We calculated the minimum direct gap and electron affinity of 9 films that contain titanium. The calculations used PBEsol and were run in VASP.

| crystal | crystal structure | film | minimum direct gap (eV) | electron affinity (eV) |
|---|---|---|---|---|
| Ti2SO3(001) | – | 9 Å, S at the surface | 2.2 | 5.203 |
| TiO2(001) | – | 9 Å, O at the surface | 2.8 | 4.029 |
| TiPdSi(110) | half-Heusler | 10.3 Å | 0.2 | 4.059 |
| Ti3Se2O4(001) | – | 7 Å, Se at the surface | 0.6 | 5.565 |
| Sr2TiO4(100) | I4/mmm | 3.9 Å | 3.1 | 1.244 |
| TiSi3C4(11-20) | P3m1 | 6.3 Å | 1.1 | 4.039 |
| La2MgTiO6(010) | P2_1/c | 11.1 Å | 3.0 | 2.865 |
| BaTiSe3(11-20) | P3m1 | 4.5 Å | 1.7 | 3.425 |
| ZrTiO4(001) | P2/c | 5.1 Å | 2.6 | 3.343 |

Crystals with a larger minimum direct gap mostly have a smaller electron affinity. Ti2SO3(001) and TiSi3C4(11-20) break the tendency. With 2.2 eV, Ti2SO3(001) has a larger minimum direct gap than TiSi3C4(11-20), which has 1.1 eV. Yet the electron affinity of Ti2SO3(001), 5.203 eV, is larger than that of TiSi3C4(11-20), 4.039 eV. At the top of the range in electron affinity is Ti3Se2O4(001), with 5.565 eV. At the bottom is Sr2TiO4(100), with 1.244 eV.